The table lists the outward shift of the neighbours, maximum shift of a host atom and defect formation energy of 7 point defects in crystals that contain caesium. All values were calculated with PBE in CP2K 2026.2.

```
crystal     crystal structure                                                                  defect  mean outward shift of neighbours (Å)  max. shift of a host atom (Å)  defect formation energy (eV)
CsRbTeSe4                  Cm                       Te-on-Se antisite (site 2 of 2), cell of 28 atoms                                   0.1                           0.14                           0.2
Cs2KScCl6               Fm-3m                                      K-on-Cs antisite, cell of 30 atoms                                   0.0                           0.04                           0.5
CsScBr2Cl                Cmmm  Cs vacancy, +2.25% biaxial strain in the (110) plane, cell of 29 atoms                                   0.0                           0.09                           1.1
Cs2HgPdI6              I4/mmm                                            Hg vacancy, cell of 39 atoms                                   0.5                           0.54                           1.2
CsK3Cl4                 Pm-3m                              Cl vacancy (next to 6 K), cell of 31 atoms                                   0.1                           0.09                           4.5
Cs2InAgBr6              Fm-3m                                            Cs vacancy, cell of 29 atoms                                   0.1                           0.15                           4.8
Cs2CdHgF6               Fm-3m                                            Cs vacancy, cell of 29 atoms                                   0.1                           0.13                           5.6
```

Of all the crystals, the Hg vacancy in Cs2HgPdI6 has the largest maximum shift of a host atom. It is 0.54 Å. At the other end stands the K-on-Cs antisite in Cs2KScCl6, with 0.04 Å. Crystals with a larger outward shift of the neighbours mostly have a larger maximum shift of a host atom as well. Now group the crystals. Those that contain chlorine number 3. Their maximum shift of a host atom averages 0.07 Å, against 0.24 Å for the others. The defects are neutral. Their energies are for atoms exchanged with the pure elements.